The table below contains 13 crystals of space group P2/m that contain platinum, together with their volume per atom and net spin moment per atom as calculated in VASP with PBEsol.

| crystal | volume per atom (Å³) | net moment per atom (μB) |
|---|---|---|
| Co4PdPt2Ru | 12.7 | 1.0 |
| Co4PdPt2Ir | 12.8 | 1.1 |
| CoNiPdPt | 12.9 | 0.8 |
| MnFe3NiPt3 | 13.0 | 1.7 |
| Al7Co5Pt2 | 12.2 | 0.2 |
| FeNiPt2 | 13.3 | 1.1 |
| Mn3Co2Ni4Pt3 | 12.2 | 1.3 |
| FeNi2Pt3 | 13.0 | 0.9 |
| MnFePd3Pt3 | 14.3 | 1.1 |
| Co2CuPt | 12.0 | 0.9 |
| Co4CuPdPt2 | 12.5 | 1.0 |
| NiAu2Pt | 14.9 | 0.0 |
| FeNiPdPt | 13.1 | 1.1 |

The net spin moment per atom is largest for MnFe3NiPt3, at 1.7 μB, and smallest for NiAu2Pt, at 0.0 μB. Knowing the volume per atom of a crystal in this table gives no clear indication of its net spin moment per atom. Although the volume per atom of CoNiPdPt (12.9 Å³) is close to that of MnFe3NiPt3 (13.0 Å³), their net spin moment per atom differs clearly: 0.8 μB against 1.7 μB. Averaged over the 3 crystals that contain manganese, the net spin moment per atom is 1.4 μB. For the remaining crystals the mean is 0.8 μB.